### Crystals of space group P3m1 that contain nitrogen and their calculated volume per atom and minimum direct gap

Below are the volume per atom and minimum direct gap of 9 crystals of space group P3m1 that contain nitrogen. They were calculated with PBE. The program was Quantum ESPRESSO. The formula of each crystal gives its mean atomic mass. No calculation is involved in that value.

| crystal | volume per atom (Å³) | mean atomic mass (u) | minimum direct gap (eV) |
|---|---|---|---|
| ScInAsN | 20.8 | 62.2 | 0.17 |
| Y2GaN3 | 16.2 | 48.3 | 0.94 |
| Sc3In3B2N8 | 13.1 | 38.3 | 0.45 |
| Sc3Al3Ga2N8 | 12.4 | 29.2 | 2.62 |
| Al2InN3 | 12.4 | 35.1 | 1.11 |
| ScAl2Ga3N6 | 11.8 | 32.7 | 2.49 |
| YAl4BN6 | 11.0 | 24.3 | 2.75 |
| Sc2Ga3InN6 | 10.9 | 41.5 | 0.96 |
| B3AsPN | 10.6 | 25.4 | 0.21 |

Among these crystals, the volume per atom is largest for ScInAsN (20.8 Å³). It is smallest for B3AsPN (10.6 Å³). The table shows a tendency. The volume per atom mostly grows with the mean atomic mass. Sc2Ga3InN6 and Sc3Al3Ga2N8 form an exception. Sc2Ga3InN6 has the higher mean atomic mass of the two, with 41.5 u against 29.2 u. Its volume per atom, however, is smaller, with 10.9 Å³ against 12.4 Å³.